**Crystals with the wurtzite structure: volume per atom and lattice parameter c**

Calculated values, SevenNet-l3i5 in SevenNet 0.13.0: volume per atom and lattice parameter c for 11 crystals with the wurtzite structure, one row per crystal.

| crystal | volume per atom (Å³) | c (Å) |
|---|---|---|
| CuF | 11.8 | 6.9107 |
| CdO | 17.1 | 5.8203 |
| MgTe | 34.5 | 7.4841 |
| SiC | 10.5 | 5.0692 |
| TaAs | 20.7 | 8.5237 |
| InP | 26.5 | 6.8870 |
| MgO | 12.2 | 5.1045 |
| SnC | 16.2 | 5.8510 |
| BeS | 14.6 | 5.6957 |
| GeSn | 29.1 | 7.1093 |
| SiGe | 21.9 | 6.4854 |

On the whole the volume per atom goes up with the lattice parameter c, with some exceptions. CuF and CdO do not fit the trend: lattice parameter c 6.9107 Å against 5.8203 Å, yet volume per atom 11.8 Å³ against 17.1 Å³, so the volume per atom of CuF is smaller.

There is one more case of this kind. Although the lattice parameter c of TaAs (8.5237 Å) is larger than that of InP (6.8870 Å), the volume per atom of TaAs is smaller, 20.7 Å³ compared with 26.5 Å³ for InP. For CuF and InP the lattice parameter c is almost the same (6.9107 Å, 6.8870 Å). The volume per atom is not: 11.8 Å³ for CuF, 26.5 Å³ for InP.